Results for crystals with the rock-salt structure: density of states near the Fermi level and Fermi velocity

The table lists density of states near the Fermi level and Fermi velocity for 13 crystals with the rock-salt structure, calculated with MS2 in GPAW. Structure relaxation precedes these calculations and uses PBE. Mean atomic masses come from the chemical formulas, not from the calculations.

| crystal | mean atomic mass (u) | DOS within 0.2 eV of the Fermi level (states/eV per atom) | mean Fermi velocity (×10⁵ m/s) |
|---|---|---|---|
| AsS | 53.5 | 0.6 | 11.69 |
| ZrN | 52.6 | 0.3 | 10.22 |
| NbN | 53.5 | 0.4 | 8.91 |
| BiS | 120.5 | 0.7 | 8.14 |
| LaS | 85.5 | 0.5 | 7.30 |
| LaSe | 108.9 | 0.6 | 7.00 |
| ScSe | 62.0 | 0.6 | 6.81 |
| LaTe | 133.3 | 0.7 | 6.77 |
| VC | 31.5 | 0.5 | 4.85 |
| CuO | 39.8 | 0.7 | 4.61 |
| VN | 32.5 | 0.8 | 4.36 |
| VH | 26.0 | 0.8 | 2.67 |
| CoO | 37.5 | 2.2 | 1.19 |

At the top in Fermi velocity stands AsS with 11.69 ×10⁵ m/s, at the bottom CoO with 1.19 ×10⁵ m/s. Sorting by Fermi velocity roughly reverses the order by density of states near the Fermi level: the higher the Fermi velocity, the lower the density of states near the Fermi level, on the whole.

Exceptions exist, among them BiS and VC. The Fermi velocity of BiS is higher (8.14 ×10⁵ m/s versus 4.85 ×10⁵ m/s), while its density of states near the Fermi level is higher (0.7 states/eV per atom versus 0.5 states/eV per atom). AsS and LaS likewise go against the tendency. The Fermi velocity of AsS is higher (11.69 ×10⁵ m/s against 7.30 ×10⁵ m/s), while its density of states near the Fermi level is higher (0.6 states/eV per atom against 0.5 states/eV per atom for LaS). Going down the group, each step reduces the Fermi velocity: LaS 7.30 ×10⁵ m/s, LaSe 7.00 ×10⁵ m/s, LaTe 6.77 ×10⁵ m/s. The mean Fermi velocity is 9.04 ×10⁵ m/s for the 3 crystals that contain sulfur and 5.74 ×10⁵ m/s for all others.